Calculations with mBJ in VASP 6.6.1 gave the band gaps of 13 crystals of space group P-4m2. The table below shows the results. Before the calculations, all structures were relaxed with PBE. The mean atomic mass depends only on the formula. The calculations do not affect it.

```
crystal    band gap (eV)  mean atomic mass (u)
KLiTiN2            2.481                    24
Cd2SeS             2.136                    84
LuNbO4             2.810                    55
CdCoTe2            1.620                   107
Cd2TeS             1.648                    96
In2AsP             0.822                    84
V2Co2SiSn          0.739                    61
YNbO4              2.623                    41
GaInP2             1.773                    62
Pb2TeSe            1.077                   155
HfTiO4             3.345                    48
HfGeO4             2.488                    53
HfSn3O8            2.687                    55
```

The band gap ranges from 0.739 eV for V2Co2SiSn to 3.345 eV for HfTiO4. The table shows a tendency. The larger the band gap, the lower the mean atomic mass, in most cases. Compare LuNbO4 and KLiTiN2. The band gap is 2.810 eV for LuNbO4 and 2.481 eV for KLiTiN2. The mean atomic mass is 55 u for LuNbO4 and 24 u for KLiTiN2. So LuNbO4 has the larger band gap but the higher mean atomic mass. Averaged over the 5 crystals that contain oxygen, the band gap is 2.791 eV. Averaged over the others, it is 1.537 eV.